Calculated mean nearest-neighbour distance and formation energy of crystals that contain arsenic

For 6 crystals that contain arsenic, the table gives mean nearest-neighbour distance and formation energy. The values come from PET-OMat-S calculations run in UPET 0.3.1.

```
crystal	mean nearest-neighbour distance (Å)	formation energy (eV/atom)
Al2GaAsP2 (P3m1)	2.4002	-0.5162
Al2GaAs2P (Imm2)	2.4179	-0.4633
Al4Ga2As5P (P3m1)	2.4564	-0.4463
CsRbFe4As4 (Cmmm)	2.5989	-0.2710
AlBAs2 (P3m1)	2.2061	0.0024
Si3As4 (I-43d)	2.4157	0.1397
```

No clear trend links mean nearest-neighbour distance to formation energy in this set.